### Table of Young's modulus, volume per atom and Poisson's ratio for crystals of four elements

The table below gives the Young's modulus, volume per atom and Poisson's ratio of 12 crystals of four elements, as calculated with PET-MAD-S 1.6 in UPET.

| crystal | Young's modulus (GPa) | volume per atom (Å³) | Poisson's ratio |
|---|---|---|---|
| NaCo2AgO4 (C2/m) | 148.2 | 9.898 | 0.35 |
| Ta2Nb3VN6 (P3m1) | 523.3 | 10.495 | 0.20 |
| TaWMoC2 (R3m) | 329.8 | 12.015 | 0.30 |
| CaY4CdSe8 (F-43m) | 39.5 | 29.833 | 0.37 |
| Sc4AlGa3N8 (P-4) | 166.3 | 12.724 | 0.33 |
| GaIn3Sb3P (Amm2) | 60.9 | 30.956 | 0.29 |
| Re3MoTe4S4 (R3m) | 85.0 | 21.561 | 0.30 |
| Cd2SnPb2S5 (R3m) | 63.3 | 23.555 | 0.33 |
| ZnBeSn2As4 (I-4) | 93.2 | 23.750 | 0.24 |
| Zn7Te5SeS (Cm) | 67.4 | 26.227 | 0.28 |
| AlGa2As2P (Imm2) | 105.9 | 21.998 | 0.24 |
| Ca3ZrHf2N6 (C2/m) | 323.2 | 13.008 | 0.19 |

The largest volume per atom in the table belongs to GaIn3Sb3P (30.956 Å³). The smallest is that of NaCo2AgO4 (9.898 Å³). A tendency is apparent: the volume per atom is mostly smaller in those crystals where the Young's modulus is higher. Compare TaWMoC2 and NaCo2AgO4: the Young's modulus is higher for TaWMoC2 (329.8 GPa against 148.2 GPa), whereas the volume per atom of TaWMoC2 is larger (12.015 Å³ against 9.898 Å³). This does not follow the tendency. The 3 crystals that contain nitrogen have a mean volume per atom of 12.076 Å³, while the remaining crystals have a mean of 22.199 Å³.